## Table of effective electron mass, refractive index and volume per atom for crystals that contain gallium

The table lists the effective electron mass, refractive index and volume per atom of 7 crystals that contain gallium, calculated with PBEsol in the unnamed code.

| crystal | electron mass (mₑ) | long-wavelength refractive index | volume per atom (Å³) |
|---|---|---|---|
| ZnGa2Se4 (I-4) | 0.129 | 2.8 | 23.5 |
| GaIn3O6 (R3) | 0.164 | 2.2 | 11.9 |
| Mg2GaAuS4 (I-42m) | 0.183 | 2.5 | 21.6 |
| Al2GaInN4 (P-42m) | 0.206 | 2.4 | 11.8 |
| Na2GaInS4 (I-4) | 0.274 | 2.2 | 24.3 |
| Ga2SiGeO7 (Cm) | 0.318 | 1.9 | 10.8 |
| Al2GaB5N8 (Pm) | 0.520 | 2.2 | 7.7 |

Of the crystals listed, Al2GaB5N8 has the largest effective electron mass, 0.520 mₑ, and ZnGa2Se4 has the smallest, 0.129 mₑ. In most of the table, where the effective electron mass is larger, the refractive index is lower. Al2GaInN4 and GaIn3O6 run against this tendency. Although the effective electron mass of Al2GaInN4 is larger, 0.206 mₑ as against 0.164 mₑ, its refractive index (2.4) is higher than that of GaIn3O6 (2.2).

These calculations say nothing about whether each crystal can be made. Some of the crystals exist only on paper.